# Calculated net spin moment per atom and band gap of crystals that contain selenium

Listed in the table are the net spin moment per atom and band gap of 8 crystals that contain selenium, computed with HSE03 using the VASP code. Before these calculations, the structures had been relaxed with another method, PBEsol.

<table>
<tr><th>crystal</th><th>net moment per atom (μB)</th><th>band gap (eV)</th></tr>
<tr><td>MnSe (rock salt)</td><td>0.00</td><td>2.04</td></tr>
<tr><td>GaMo4Se8 (F-43m)</td><td>0.08</td><td>0.00</td></tr>
<tr><td>CoSe2 (Pa-3)</td><td>0.33</td><td>0.00</td></tr>
<tr><td>Cr2CdSe4 (spinel)</td><td>0.86</td><td>1.15</td></tr>
<tr><td>MnCdSe2 (P3m1)</td><td>1.25</td><td>1.37</td></tr>
<tr><td>VSe (NiAs type)</td><td>1.46</td><td>0.00</td></tr>
<tr><td>Gd2SeO2 (P-3m1)</td><td>2.80</td><td>2.95</td></tr>
<tr><td>Eu4Te2SeS (P4/mmm)</td><td>3.50</td><td>0.00</td></tr>
</table>

We looked for a connection between net spin moment per atom and band gap in these data but found none that is clear. Of all the crystals in the table, Eu4Te2SeS has the largest net spin moment per atom, at 3.50 μB, and MnSe the smallest net spin moment per atom, at 0.00 μB.